**Crystals of space group Pnma, calculated mean nearest-neighbour distance and band gap**

This entry records mean nearest-neighbour distance and band gap for 13 crystals of space group Pnma. None of the values are measured: each comes from a PBE+D3(BJ) calculation in GPAW 26.7.0.

```json
[
  {"crystal": "GeF2", "mean nearest-neighbour distance (Å)": 1.9006, "band gap (eV)": 4.139},
  {"crystal": "SbSeI", "mean nearest-neighbour distance (Å)": 2.8164, "band gap (eV)": 1.316},
  {"crystal": "HgO", "mean nearest-neighbour distance (Å)": 2.0636, "band gap (eV)": 1.139},
  {"crystal": "SbOF", "mean nearest-neighbour distance (Å)": 2.0053, "band gap (eV)": 3.211},
  {"crystal": "BaCl2", "mean nearest-neighbour distance (Å)": 3.1120, "band gap (eV)": 5.042},
  {"crystal": "Bi2Te3", "mean nearest-neighbour distance (Å)": 3.0028, "band gap (eV)": 0.345},
  {"crystal": "As2Se3", "mean nearest-neighbour distance (Å)": 2.4818, "band gap (eV)": 0.585},
  {"crystal": "SbSBr", "mean nearest-neighbour distance (Å)": 2.6540, "band gap (eV)": 1.625},
  {"crystal": "Bi2Se3", "mean nearest-neighbour distance (Å)": 2.8091, "band gap (eV)": 0.873},
  {"crystal": "In2Se3", "mean nearest-neighbour distance (Å)": 2.6059, "band gap (eV)": 0.807},
  {"crystal": "YCuS2", "mean nearest-neighbour distance (Å)": 2.3813, "band gap (eV)": 1.052},
  {"crystal": "MoAsI", "mean nearest-neighbour distance (Å)": 2.6226, "band gap (eV)": 0.000},
  {"crystal": "Bi2S3", "mean nearest-neighbour distance (Å)": 2.6873, "band gap (eV)": 1.188}
]
```

As far as this table goes, knowing the mean nearest-neighbour distance of a crystal tells one little about its band gap. The mean nearest-neighbour distance climbs steadily down the group in Bi2S3 2.6873 Å, Bi2Se3 2.8091 Å, Bi2Te3 3.0028 Å, the rest of the formula staying the same.